VASP 6.6.1 calculations with rev-vdW-DF2 supplied the density of states near the Fermi level and formation energy of the 17 crystals of three elements tabulated below.

| crystal | DOS within 0.2 eV of the Fermi level (states/eV per atom) | formation energy (eV/atom) |
|---|---|---|
| Zr2TiSe6 (C2/m) | 0.175 | -1.281 |
| CuSn3O4 (I4mm) | 0.292 | -1.197 |
| MnCrCl6 (R3) | 0.668 | -1.170 |
| TiMo2S6 (P-31m) | 0.503 | -0.992 |
| TiSn2S6 (P-31m) | 0.167 | -0.751 |
| ReMoS4 (Cm) | 0.463 | -0.729 |
| TaWSe4 (P-6m2) | 0.440 | -0.668 |
| AlCuS2 (Amm2) | 0.167 | -0.612 |
| Cd4Se3S (P4/mmm) | 0.263 | -0.514 |
| WSnS4 (Cm) | 0.348 | -0.438 |
| Cr2SeS (P4mm) | 0.744 | -0.431 |
| ReSeS (P6_3mc) | 0.760 | -0.250 |
| IrTeO (P3m1) | 1.098 | -0.064 |
| PtTeS (P-6m2) | 0.596 | -0.005 |
| CoSbH3 (Cmcm) | 0.157 | 0.192 |
| In4GeC2 (R3m) | 0.317 | 0.804 |
| IN2O (R-3m) | 0.473 | 1.558 |

No clear relation between density of states near the Fermi level and formation energy appears in this table. Between CoSbH3, at 0.157 states/eV per atom, and IrTeO, at 1.098 states/eV per atom, lie all other densities of states near the Fermi level of the table.